Each row gives band gap and formation energy for one of 7 crystals that contain oxygen. The numbers were calculated with PBE, using VASP. Measured band gaps are usually larger than those from PBE.

| crystal | band gap (eV) | formation energy (eV/atom) |
|---|---|---|
| Ba4MgZr5O15 (Cmmm) | 2.75 | -3.138 |
| BaTa2Nb2O11 (R-3m) | 2.55 | -2.809 |
| ZrTiPb2O6 (Imm2) | 2.44 | -2.406 |
| Li2SnO3 (C2/c) | 2.49 | -1.884 |
| Mg2ZnGeO4 (R3m) | 1.68 | -1.810 |
| Li6CO (P-6m2) | 0.00 | -0.372 |
| CuAuO (Cmme) | 0.16 | -0.183 |

In this table, the formation energy tends to drop as the band gap rises. Li2SnO3 and ZrTiPb2O6 go against this tendency. Li2SnO3 has the larger band gap (2.49 eV against 2.44 eV), but its formation energy is higher (-1.884 eV/atom against -2.406 eV/atom). The band gap ranges from 0.00 eV for Li6CO to 2.75 eV for Ba4MgZr5O15.